VASP 6.6.1 was used to calculate the band gaps of 15 crystals that contain oxygen with RPBE, and the results were entered in the table. Before these calculations, all structures had been relaxed using PBE. The mean atomic mass was not a calculated result. It followed directly from the chemical formula.

```
crystal,mean atomic mass (u),band gap (eV)
TiIrO4 (Cmmm),50.68,0.0
Ba2ZrTaO6 (P4/mmm),64.28,0.0
InCu3O2 (R-3m),56.24,0.0
Ba2TiTaO6 (P4/mmm),59.95,0.0
InCuO2 (R-3m),52.59,0.3
W3MoO12 (Im-3m),52.47,0.4
ScNbO4 (P-4m2),33.64,1.9
Li2TaNbO6 (R-3),38.37,2.8
SiGeO4 (Cmmm),27.45,2.8
SrCaZr2O6 (P4/mmm),40.61,3.4
BaSrHf2O6 (Pmm2),67.79,3.7
Sr2ZrHfO6 (P4/mcc),54.09,3.9
ZrHfO4 (P-4m2),55.62,4.3
HfO2 (P4_2/nmc),70.16,4.7
HfSiO4 (F-43m),45.10,4.7
```

The band gap and the mean atomic mass showed no evident connection among these crystals.